Formation energies for crystals that contain bismuth

The table below lists the formation energies of 11 crystals that contain bismuth, calculated with PBEsol in GPAW. Mean atomic masses were obtained from the formulas, not from the calculations.

| crystal | mean atomic mass (u) | formation energy (eV/atom) |
|---|---|---|
| NaTi2BiO6 (P4/mmm) | 42.37 | -2.4392 |
| La2AlBiO6 (P4/mmm) | 60.98 | -2.3761 |
| LaBiO4 (C2/c) | 68.65 | -2.0475 |
| CrAgMoBiO8 (I-4) | 49.40 | -1.5535 |
| YNiBi (half-Heusler) | 118.86 | -0.7508 |
| Mg6BiAs3 (Cm) | 57.96 | -0.4902 |
| MnBiSeS (P3m1) | 93.74 | -0.2869 |
| Bi2Sb2Te3S3 (Cm) | 114.05 | -0.1918 |
| AlBiAsP (Cc) | 85.46 | -0.0937 |
| Bi2Sb (C2/m) | 179.91 | 0.0096 |
| Zn3BiP (Pmm2) | 87.22 | 0.0803 |

The formation energy ranges from -2.4392 eV/atom for NaTi2BiO6 to 0.0803 eV/atom for Zn3BiP. Crystals with a higher mean atomic mass mostly have a higher formation energy as well. One case against the tendency: YNiBi, with a higher mean atomic mass than AlBiAsP (118.86 u against 85.46 u), has a formation energy of -0.7508 eV/atom, which is lower than the -0.0937 eV/atom of AlBiAsP. Likewise, the pair of La2AlBiO6 and CrAgMoBiO8 does not follow the pattern, since La2AlBiO6 has the higher mean atomic mass (60.98 u against 49.40 u) while its formation energy (-2.3761 eV/atom) is lower than that of CrAgMoBiO8 (-1.5535 eV/atom). A mean formation energy of -2.1041 eV/atom holds for the 4 crystals that contain oxygen, against -0.2462 eV/atom for all others.